Using VASP 6.6.1 at the PBE level, we obtain the maximum shift of a host atom and maximum atomic spin moment for 12 point defects in crystals that contain oxygen. The table below summarizes them.

\begin{tabular}{lrrrr}
\hline
crystal & crystal structure & defect & max. shift of a host atom (Å) & max. spin moment of an atom (μB) \\
\hline
HfO2 & P4\_2/mnm & Hf vacancy, cell of 23 atoms & 0.48 & 0.57 \\
MgCdSn2O6 & R3 & Mg vacancy, cell of 39 atoms & 0.16 & 0.14 \\
HfSi3O8 & P2 & Si vacancy (site 3 of 3), cell of 23 atoms & 0.33 & 0.44 \\
Cs2HgO2 & I4/mmm & Cs vacancy, −2\% biaxial strain in the (001) plane, cell of 24 atoms & 0.27 & 0.09 \\
AlInCdO4 & Imma & Cd vacancy, cell of 27 atoms & 0.16 & 0.42 \\
MgZnCdO3 & P3m1 & Mg vacancy, cell of 23 atoms & 0.31 & 0.39 \\
Cs3As5O9 & P31m & As vacancy (site 2 of 2), cell of 33 atoms & 1.16 & 0.45 \\
MnSnO3 & R-3 & Mn-on-Sn antisite, cell of 40 atoms & 0.21 & 4.45 \\
NbVO5 & Cm & V interstitial, cell of 29 atoms & 0.53 & 1.25 \\
Fe3PO7 & R3m & Cu interstitial, cell of 34 atoms & 0.21 & 4.03 \\
LaYAlGaO6 & R3 & Y vacancy, cell of 39 atoms & 0.29 & 0.29 \\
KIO4 & I4\_1/a & Cu interstitial, cell of 25 atoms & 1.29 & 0.44 \\
\hline
\end{tabular}

For the maximum atomic spin moment, the Mn-on-Sn antisite in MnSnO3 marks the upper end of the table at 4.45 μB, and the Cs vacancy in Cs2HgO2 marks the lower end at 0.09 μB. In this table the maximum shift of a host atom and the maximum atomic spin moment show no clear relation.